The following table gives densities of states near the Fermi level for 19 crystals that contain molybdenum, as calculated by GPAW 26.7.0 at the LDA level. Before the property calculations, each structure was relaxed with PBE+D3(BJ). Mean atomic mass is derived from the formula, not from the calculations.

```
crystal     structure  mean atomic mass (u)  DOS within 0.2 eV of the Fermi level (states/eV per atom)
WMoN2F2         P-6m2                    58                                                      1.211
Mo2PTe2          R-3m                    96                                                      1.079
MoSbBr          P-6m2                    99                                                      1.049
ReMoP2Br2       P-6m2                    84                                                      0.636
HfMoSe4          P2/m                    98                                                      0.597
NbMoTe2Se2       P3m1                   100                                                      0.581
WMoP2I2         P-6m2                    99                                                      0.554
ReMoS4          P-6m2                    68                                                      0.552
HfMoS4             Pm                    67                                                      0.547
TaMoSe2S2          Pm                    83                                                      0.542
NbMoSe2S2        P3m1                    68                                                      0.476
NbMoSeS3         P3m1                    61                                                      0.467
TaMoSe2S2       P-6m2                    83                                                      0.452
ReMoSe2S2          Pm                    84                                                      0.449
ReMoS4             Cm                    68                                                      0.437
TaMoS4          P-6m2                    68                                                      0.397
TiMoTeSe3        P3m1                    85                                                      0.309
MoPI           P6_3mc                    85                                                      0.257
MoAsI             R3m                    99                                                      0.246
```

The values of density of states near the Fermi level give no clear indication of mean atomic mass here. Density of states near the Fermi level: maximum 1.211 states/eV per atom for WMoN2F2, minimum 0.246 states/eV per atom for MoAsI. Crystals that contain iodine (3 entries) have a mean density of states near the Fermi level of 0.352 states/eV per atom, the others one of 0.611 states/eV per atom. WMoP2I2 and ReMoS4 (P-6m2) have nearly the same density of states near the Fermi level (0.554 states/eV per atom and 0.552 states/eV per atom) but clearly different mean atomic mass (99 u and 68 u).